**Young's modulus, density and transverse speed of sound across crystals of space group R3m that contain carbon, calculated values**

Below are the Young's modulus, density and transverse speed of sound for 13 crystals of space group R3m that contain carbon. All values come from PET-OMat-S calculations that I ran in UPET 0.3.1.

| crystal | Young's modulus (GPa) | density (g/cm³) | transverse speed of sound (km/s) |
|---|---|---|---|
| VAlSiC | 215.29 | 4.097 | 4.56 |
| NbGaCS | 147.11 | 6.069 | 3.11 |
| TiSi4C5 | 298.86 | 3.310 | 6.03 |
| ZrHfAl4C5 | 314.81 | 5.498 | 4.85 |
| ZrHf6C4N3 | 395.76 | 12.129 | 3.65 |
| HfNbSiC | 124.68 | 8.629 | 2.29 |
| Zr3HfC3N | 391.89 | 8.190 | 4.45 |
| ZrHf3CN3 | 365.18 | 11.757 | 3.53 |
| TaVWC2 | 351.97 | 12.593 | 3.30 |
| Hf2NbMoC4 | 430.68 | 10.568 | 4.07 |
| HfNbW2C3 | 250.16 | 12.934 | 2.68 |
| ZrNbMoC2 | 269.55 | 7.574 | 3.72 |
| Ti2NbMoC4 | 423.07 | 6.540 | 5.09 |

The density ranges from 3.310 g/cm³ for TiSi4C5 to 12.934 g/cm³ for HfNbW2C3. In general, a higher density goes with a lower transverse speed of sound in this set, with some exceptions. I find that Hf2NbMoC4 and NbGaCS break the tendency. Hf2NbMoC4 has the higher density (10.568 g/cm³ to 6.069 g/cm³), while its transverse speed of sound, 4.07 km/s, is higher than that of NbGaCS, 3.11 km/s. The 3 crystals that contain silicon have a mean density of 5.345 g/cm³. For the others the mean is 9.385 g/cm³.